### Point defects in crystals that contain sulfur compared by maximum atomic spin moment, substitution energy and gap between filled and empty levels

Each of the 12 point defects in crystals that contain sulfur in the table has its maximum atomic spin moment, substitution energy and gap between filled and empty levels listed, as calculated with PBE in VASP 6.6.1.

```
crystal,crystal structure,defect,max. spin moment of an atom (μB),substitution energy (eV),gap between filled and empty levels (eV)
Cs2Na2TeS,P4mm,"As-doped, cell of 24 atoms",0.317,2.51,0.18
Co3Sn2S2,R-3m,"Ge-doped, cell of 28 atoms",0.349,0.40,0.00
Li2CdSnS4,Pmn2_1,"Cl-doped, cell of 32 atoms",0.255,-0.07,0.25
Sn2Se3S,–,"V-doped, sheet, cell of 36 atoms",1.018,-0.22,0.00
Al2S3,Cc,"I-doped, cell of 30 atoms",0.156,2.42,0.19
SrLiSbS3,P2_1/c,"Ni-doped, cell of 24 atoms",0.778,2.61,0.16
FeS2,Pnnm,"Cl-doped, cell of 24 atoms",0.227,1.18,0.08
Cs4SnS4,P-43m,"N-doped, cell of 36 atoms",0.576,4.12,0.00
NaS2,I-42d,"As-doped, cell of 24 atoms",0.308,1.66,0.56
MnS,R-3m,"Sb-doped, cell of 28 atoms",4.155,2.20,0.00
Li4SiGeS6,Cm,"Zn-doped, cell of 36 atoms",0.229,1.81,0.26
MnCd2S3,P3m1,"P-doped, cell of 24 atoms",4.272,1.75,0.00
```

P-doped MnCd2S3 tops the table in maximum atomic spin moment with 4.272 μB, while I-doped Al2S3 comes last with 0.156 μB. Crystals with a larger gap between filled and empty levels mostly have a smaller maximum atomic spin moment. An exception appears with As-doped NaS2 (gap between filled and empty levels 0.56 eV, maximum atomic spin moment 0.308 μB) and I-doped Al2S3 (gap between filled and empty levels 0.19 eV, maximum atomic spin moment 0.156 μB): the crystal with the larger gap between filled and empty levels, As-doped NaS2, has the larger maximum atomic spin moment.

Defects are neutral throughout, and each energy is for atoms exchanged with the pure elements.